For 12 point defects in crystals that contain platinum, the maximum shift of a host atom and outward shift of the neighbours were calculated with MACE-MPA-0, using MACE. The results are collected in the table that follows.

| crystal | crystal structure | defect | max. shift of a host atom (Å) | mean outward shift of neighbours (Å) |
|---|---|---|---|---|
| Mg2PtSi | P6_3/mmc | Pt-on-Si antisite, cell of 32 atoms | 0.20 | 0.203 |
| Pd5PtSi3 | Amm2 | Si-on-Pd antisite (site 2 of 3), cell of 36 atoms | 0.40 | 0.155 |
| Na2PtC2 | P-3m1 | Na vacancy, cell of 29 atoms | 0.19 | 0.066 |
| Al4CuPt | P4/mmm | Pt-on-Cu antisite, cell of 24 atoms | 0.03 | 0.026 |
| Pt2Si3 | P6_3/mmc | Si-on-Pt antisite, cell of 40 atoms | 0.35 | 0.026 |
| Pt2SiGe | P2_1/m | Si-on-Pt antisite (site 2 of 2), cell of 32 atoms | 0.25 | 0.011 |
| PtSi | Pnma | Si-on-Pt antisite, cell of 32 atoms | 0.17 | 0.006 |
| SrPt2 | cubic Laves | Sr vacancy, cell of 23 atoms | 0.34 | −0.048 |
| Pt5Rh3 | I4/mmm | Pt vacancy (next to 8 Pt and 4 Rh), cell of 31 atoms | 0.07 | −0.055 |
| NiPtSi2 | P4mm | Ni-on-Pt antisite, cell of 32 atoms | 0.08 | −0.068 |
| LiCdPtSn | F-43m | Pt vacancy, cell of 31 atoms | 0.15 | −0.097 |
| Pt3Te5Se | R3 | Pt-on-Te antisite (site 1 of 3), cell of 36 atoms | 0.41 | −0.118 |

Knowing the outward shift of the neighbours of one of these crystals says little about its maximum shift of a host atom. A mean outward shift of the neighbours of 0.056 Å is found for the 6 entries that contain silicon, compared with −0.038 Å for the rest.